## Band gaps across a set of crystals that contain cadmium

What follows is a table of 11 crystals that contain cadmium together with their band gaps. The values are not measured but calculated, using PBE+D3 as implemented in GPAW. Before these calculations were made, the structures had been relaxed with a different method, PBE. The mean atomic mass is listed alongside the calculated values, although it follows simply from the composition given by the formula.

```
crystal	structure	mean atomic mass (u)	band gap (eV)
ZnGa4CdO8	C2/m	41.8	0.73
MgZn2CdO4	Pm	41.4	0.76
LiCdAg2	Heusler	83.8	0.00
K2CdAu4S4	Ibam	100.6	2.03
Cd4TeSeS2	P3m1	90.0	0.00
Cs4CdHgTe2	R-3m	137.5	1.68
CaCdF4	Pmmn	38.1	4.13
ZnCd2HgTe4	I-4	125.1	0.32
MgCdSe2	P3m1	73.7	1.30
Cs2CdAu4S4	Ibam	117.7	2.09
ZnCdTeSe	I-4m2	96.1	0.27
```

Among the 4 crystals that contain zinc, the band gap is 0.52 eV on average, while the remaining crystals give a mean of 1.60 eV. If one sets the band gap against the mean atomic mass, no consistent pattern emerges for these crystals.

It is well established that PBE+D3 tends to give band gaps smaller than those found by measurement. It should be kept in mind that such calculations say nothing about whether every one of these crystals can be made. Some exist only on paper.